# Table: maximum gap near the Fermi level and substitution energy of point defects in crystals that contain tantalum

We calculated maximum gap near the Fermi level and substitution energy for 6 point defects in crystals that contain tantalum. The method was LDA and the program was VASP. The results are collected in the table below.

| crystal | crystal structure | defect | max. gap near the Fermi level (eV) | substitution energy (eV) |
|---|---|---|---|---|
| Ta2O5 | Cmmm | N-doped, cell of 28 atoms | 1.3 | 4.9 |
| K2TaNbO6 | P4/mmm | Zr-doped, cell of 40 atoms | 1.5 | 1.1 |
| Cs2RbTaO8 | I-42m | As-doped, cell of 24 atoms | 1.6 | 2.7 |
| TaNbO5 | Pm | Br-doped, cell of 28 atoms | 1.7 | 4.1 |
| LiTaO3 | R3c | As-doped, cell of 40 atoms | 2.1 | 5.9 |
| Rb3TaO8 | I-42m | F-doped, cell of 24 atoms | 2.7 | -1.9 |

The maximum gap near the Fermi level does not follow the substitution energy in any obvious way. Neither one rises or falls with the other across the table. The highest substitution energy in this set belongs to As-doped LiTaO3, and the lowest substitution energy belongs to F-doped Rb3TaO8. Their values are 5.9 eV and -1.9 eV. The defects are neutral. Their energies are for atoms exchanged with the pure elements.